# Crystals that contain vanadium: net spin moment per atom and maximum atomic orbital moment

Given: the net spin moment per atom and maximum atomic orbital moment of 11 crystals that contain vanadium, as calculated with PBEsol+SOC in VASP. The geometries come from an earlier relaxation with another method, r2SCAN. The formula alone fixes the mean atomic mass, so it is not a result of the calculations.

| crystal | mean atomic mass (u) | net moment per atom (μB) | max. orbital moment of an atom (μB) |
|---|---|---|---|
| V6AlSn (Pm-3) | 56.4 | 0.15 | 0.00 |
| VCo2SiGe (Cmcm) | 53.9 | 0.17 | 0.00 |
| Ti3VN4 (Pm-3m) | 31.3 | 0.10 | 0.01 |
| VCu8 (I4/mmm) | 62.1 | 0.28 | 0.02 |
| VO2 (rutile) | 27.6 | 0.33 | 0.02 |
| Ca2VO4 (I4/mmm) | 27.9 | 0.11 | 0.02 |
| HfVO4 (P-42_1m) | 48.9 | 0.17 | 0.03 |
| VCo (CsCl type) | 54.9 | 0.93 | 0.04 |
| HfV3Co4 (Im-3m) | 70.9 | 0.85 | 0.05 |
| HfVF6 (Fm-3m) | 42.9 | 0.37 | 0.06 |
| Hf3VCo4 (Im-3m) | 102.8 | 0.63 | 0.06 |

VCo has the largest net spin moment per atom in the table, 0.93 μB. Ti3VN4 has the smallest net spin moment per atom, 0.10 μB. As a tendency, the net spin moment per atom is larger where the maximum atomic orbital moment is larger.

Compare Ca2VO4 and VCo2SiGe: Ca2VO4 has the larger maximum atomic orbital moment (0.02 μB, 0.00 μB), but the smaller net spin moment per atom (0.11 μB, 0.17 μB). Split the table: 4 crystals contain cobalt, with a mean net spin moment per atom of 0.65 μB. The others average 0.22 μB.